## Computed minimum direct gap, ionisation energy and electron affinity for films that contain oxygen

Each row of the table is one of 10 films that contain oxygen. The columns give the minimum direct gap, ionisation energy and electron affinity. These are results of PBEsol+U calculations in VASP. The crystal structures were relaxed beforehand with PBEsol.

```
crystal        crystal structure                     film  minimum direct gap (eV)  ionisation energy (eV)  electron affinity (eV)
HfTiO4(010)               P2_1/m                    3.8 Å                      4.4                     7.6                    3.24
Li2TiO3(010)                Immm                    7.9 Å                      3.5                     6.0                    2.52
CdGeSnO4(010)                  –  10 Å, Ge at the surface                      2.2                     6.0                    4.52
TiO2(001)               I4_1/amd                   19.1 Å                      2.1                     6.1                    4.42
NbCoO4(100)                 C2/m                    5.8 Å                      1.9                     8.2                    6.42
NiO(101)                P4_2/mmc                    7.3 Å                      1.5                     6.1                    4.91
MgCdSnO4(010)                  –  10 Å, Mg at the surface                      1.4                     6.5                    5.16
MgZnO2(11-20)               R-3m                    9.0 Å                      1.4                     5.0                    3.62
ZnCdSnO4(010)                  –  10 Å, Zn at the surface                      1.1                     6.8                    5.68
Cd2SnO4(010)                   –  10 Å, Cd at the surface                      0.7                     6.0                    5.26
```

Compare the electron affinity with the minimum direct gap. Where the electron affinity is larger, the minimum direct gap tends to be smaller. Compare NbCoO4(100) with MgCdSnO4(010). NbCoO4(100) has an electron affinity of 6.42 eV, MgCdSnO4(010) one of 5.16 eV. Still, NbCoO4(100) has a larger minimum direct gap, with 1.9 eV against 1.4 eV. CdGeSnO4(010) and MgZnO2(11-20) also depart from the tendency: CdGeSnO4(010) has the larger electron affinity (4.52 eV against 3.62 eV), yet its minimum direct gap is larger (2.2 eV against 1.4 eV). Averaged over the 3 crystals that contain titanium, the minimum direct gap is 3.3 eV. Averaged over the others, it is 1.5 eV.